### The defect formation energy and gap between filled and empty levels of point defects in crystals that contain boron from calculation

For each of 11 point defects in crystals that contain boron, the table gives the defect formation energy and gap between filled and empty levels as calculated with PBE in ABINIT.

```
crystal    crystal structure                                                                 defect  defect formation energy (eV)  gap between filled and empty levels (eV)
BN                  wurtzite  B vacancy, +1.5% biaxial strain in the (0001) plane, cell of 47 atoms                          7.58                                      0.61
Al3GaB2N6                 Cm                             Al vacancy (site 2 of 3), cell of 35 atoms                          7.47                                      0.00
Al6GaBN8               P-42m                             Al vacancy (site 3 of 3), cell of 31 atoms                          6.34                                      0.56
B6P                     R-3m                              B vacancy (next to 6 B), cell of 27 atoms                          4.54                                      0.00
B3SbP2                  P3m1                              P vacancy (site 1 of 2), cell of 23 atoms                          3.92                                      0.41
B2PN                    P3m1                        P-on-B antisite (3-fold site), cell of 36 atoms                          2.64                                      0.09
AlB2P3                  P3m1                        P-on-B antisite (site 2 of 2), cell of 24 atoms                          2.10                                      0.00
AlGa3B2P6                 Pm                       P-on-Ga antisite (site 2 of 3), cell of 24 atoms                          1.92                                      0.00
AlBN2                     Cm                       B-on-Al antisite (4-fold site), cell of 32 atoms                          1.23                                      2.25
Al5BP6                    Cm                                       H interstitial, cell of 37 atoms                          0.24                                      0.36
TaNbB2O8               I-4m2                                    Ta-on-Nb antisite, cell of 48 atoms                         -0.77                                      2.95
```

I see no clear connection between the defect formation energy and the gap between filled and empty levels of these crystals. Averaged over the 6 crystals that contain phosphorus, the gap between filled and empty levels is 0.14 eV. For the rest it is 1.27 eV. The defects carry no charge, and each energy is for exchange of atoms with the pure elements.